Minimum direct gap, surface energy and ionisation energy of films that contain bromine

What this table holds is the minimum direct gap, surface energy and ionisation energy of 11 films that contain bromine. None of it is measured: every value comes from r2SCAN calculations run in VASP 6.6.1.

```
crystal,crystal structure,film,minimum direct gap (eV),surface energy (J/m²),ionisation energy (eV)
MgInBr3(001),Pnma,15.1 Å,2.6,0.1,5.9
CsGeBr2Cl(010),Cm,8.0 Å,3.5,0.1,6.2
RbKIBr(110),P4/mmm,10.4 Å,4.7,0.1,6.0
NaBrO3(001),P2_13,13.3 Å,5.0,0.2,7.1
PbHBrO(100),Pnma,3.6 Å,3.4,0.3,6.2
KSn2AsBr2(11-20),P-6m2,6.3 Å,0.4,0.3,4.5
SrBrF(100),P4/nmm,8.3 Å,5.0,0.5,6.3
Sn2SbBr(11-20),P-6m2,4.3 Å,0.6,0.3,4.7
RbPb2AsBr2(11-20),P-6m2,4.3 Å,1.7,0.2,4.5
H4BrN(110),P-43m,8.4 Å,4.3,0.2,5.8
Cs2PtBr6(110),Fm-3m,7.5 Å,1.9,0.1,6.7
```

There is a tendency here: where the minimum direct gap is larger, the ionisation energy is usually higher too. Compare RbKIBr(110) with Cs2PtBr6(110). The minimum direct gap is larger for RbKIBr(110) (4.7 eV against 1.9 eV), but the ionisation energy of RbKIBr(110) is lower (6.0 eV against 6.7 eV).